This screening covers 8 films with (100) faces. For each crystal, the mean nearest-neighbour distance, minimum direct gap, ionisation energy and surface energy were computed at the PBEsol level using VASP 6.6.1.

| crystal | crystal structure | film | mean nearest-neighbour distance (Å) | minimum direct gap (eV) | ionisation energy (eV) | surface energy (J/m²) |
|---|---|---|---|---|---|---|
| GaAlN2(100) | Pmn2_1 | 6.3 Å | 1.84 | 2.303 | 5.914 | 2.1 |
| GaB2N3(100) | Imm2 | 8.2 Å | 1.58 | 2.459 | 5.859 | 1.8 |
| TiSnO4(100) | I-4m2 | 5.8 Å | 1.92 | 2.320 | 6.437 | 0.8 |
| NaAlSi(100) | P4/nmm | 4.1 Å | 2.59 | 0.388 | 3.230 | 0.7 |
| Ga5SbAs2P2(100) | I-4m2 | 4.0 Å | 2.37 | 0.750 | 4.632 | 0.6 |
| LaBiSe2O(100) | P4/nmm | 8.2 Å | 2.51 | 0.731 | 4.961 | 0.5 |
| Ga2InSb3(100) | Imm2 | 8.8 Å | 2.67 | 0.668 | 4.554 | 0.5 |
| BaLa2Cl8(100) | C2/m | 8.4 Å | 2.84 | 4.092 | 7.463 | 0.2 |

The ionisation energy of BaLa2Cl8(100) is the highest in this set, at 7.463 eV. At the other end, NaAlSi(100) has an ionisation energy of 3.230 eV. Crystals with a larger minimum direct gap tend to have a higher ionisation energy. The trend is not strict. Compare GaB2N3(100) with GaAlN2(100). The minimum direct gap is 2.459 eV for GaB2N3(100) and 2.303 eV for GaAlN2(100). The ionisation energy, however, is 5.859 eV for GaB2N3(100) and 5.914 eV for GaAlN2(100), so that of GaB2N3(100) is lower.